### Surface energy and band gap of films that contain barium

This entry covers 7 films that contain barium. Their surface energy and band gap were calculated with PBE, using FLEUR MaX-R8.1.

```
crystal	crystal structure	film	surface energy (J/m²)	band gap (eV)
BaCdSbF(100)	P4/nmm	9.3 Å	0.5	0.830
Ba2AgSb(110)	Heusler	14.8 Å	0.4	0.268
BaMg2P2(11-20)	P-3m1	13.2 Å	0.7	1.466
BaSi(001)	Cmcm	12.5 Å	0.5	0.000
BaSrH4(101)	P4/mmm	3.5 Å	0.3	2.553
BaF2(111)	fluorite	10.8 Å	0.3	6.172
BaS(001)	rock salt	19.3 Å	0.3	2.111
```

The band gap ranges from 0.000 eV for BaSi(001) to 6.172 eV for BaF2(111). Where the band gap is larger, the surface energy is mostly lower. Compare BaMg2P2(11-20) with Ba2AgSb(110). The band gap of BaMg2P2(11-20) is larger, at 1.466 eV versus 0.268 eV. Its surface energy, at 0.7 J/m² versus 0.4 J/m², is higher all the same.